## Table: ionisation energy and minimum direct gap of films with (110) faces

For 9 films with (110) faces, the ionisation energy and minimum direct gap were calculated with PBE using CP2K. The results are tabulated below. Geometry: relaxed with PBEsol prior to the calculations recorded here.

| crystal | crystal structure | film | ionisation energy (eV) | minimum direct gap (eV) |
|---|---|---|---|---|
| HfSnS4(110) | Imma | 7.7 Å | 6.19 | 0.9 |
| Sc2Si2O7(110) | C2/m | 5.1 Å | 7.11 | 3.7 |
| BP(110) | zinc blende | 16.0 Å | 5.47 | 1.5 |
| Sn4Pb2Te3Se3(110) | P2/m | 7.6 Å | 4.87 | 0.7 |
| NaCl(110) | rock salt | 15.8 Å | 6.28 | 4.3 |
| TaBO4(110) | I4_1/amd | 8.8 Å | 8.09 | 3.4 |
| InP(110) | zinc blende | 16.6 Å | 5.28 | 1.1 |
| LiAsSe2(110) | C2/m | 5.4 Å | 5.12 | 0.4 |
| GaAlP2(110) | I-42d | 3.9 Å | 5.86 | 2.2 |

A larger minimum direct gap tended to go with a higher ionisation energy in this table. Against this tendency, the ionisation energy of BP(110) (5.47 eV) was lower than that of HfSnS4(110) (6.19 eV), even though BP(110) had the larger minimum direct gap (1.5 eV against 0.9 eV). The ionisation energy ranged from 4.87 eV for Sn4Pb2Te3Se3(110) up to 8.09 eV for TaBO4(110).